We calculated the band gap and effective hole mass of 12 crystals that contain gallium with PW91, using GPAW. The table collects the results. The crystal structures were relaxed beforehand with PBEsol, a different method from the one used here. Unlike the other columns, the mean atomic mass is taken from the formula alone.

\begin{tabular}{lrrr}
\hline
crystal & mean atomic mass (u) & band gap (eV) & hole mass (mₑ) \\
\hline
Al5GaN6 (P31m) & 24.06 & 3.835 & 0.65 \\
GaAl3N4 (Cm) & 25.84 & 3.584 & 0.68 \\
GaAlN2 (Pmn2\_1) & 31.18 & 3.040 & 0.62 \\
Sc2Al2GaInN6 (P1) & 34.37 & 2.057 & 0.63 \\
Ga2O3 (P3\_121) & 37.49 & 1.814 & 3.16 \\
Ga3AsP2 (P3m1) & 57.67 & 1.264 & 0.17 \\
Al4Ga4As5P3 (Pm) & 53.40 & 1.104 & 0.24 \\
NaLiGa2Te4 (P-42c) & 84.97 & 0.930 & 0.41 \\
GaB2P3 (I-4m2) & 30.71 & 0.581 & 0.26 \\
AlGaInAs3 (Imm2) & 72.72 & 0.501 & 0.09 \\
Al2GaInSbAs3 (Amm2) & 73.13 & 0.494 & 0.12 \\
Al4Ga2Sb3AsP2 (Pm) & 62.46 & 0.400 & 0.18 \\
\hline
\end{tabular}

The band gap ranges from 0.400 eV for Al4Ga2Sb3AsP2 up to 3.835 eV for Al5GaN6. Crystals with a larger band gap mostly have a larger effective hole mass too. Ga3AsP2 and GaB2P3 go against this. Ga3AsP2 has the larger band gap, 1.264 eV to 0.581 eV, while its effective hole mass of 0.17 mₑ is smaller than the 0.26 mₑ of GaB2P3. Al5GaN6 against Ga2O3 is another exception. Al5GaN6 has the larger band gap, 3.835 eV against 1.814 eV, yet its effective hole mass is smaller: 0.65 mₑ against 3.16 mₑ. Averaged over the 4 crystals that contain nitrogen, the band gap is 3.129 eV. Over the remaining ones it is 0.886 eV. Whether all of these crystals can be made is not something these calculations show. Some are known only on paper.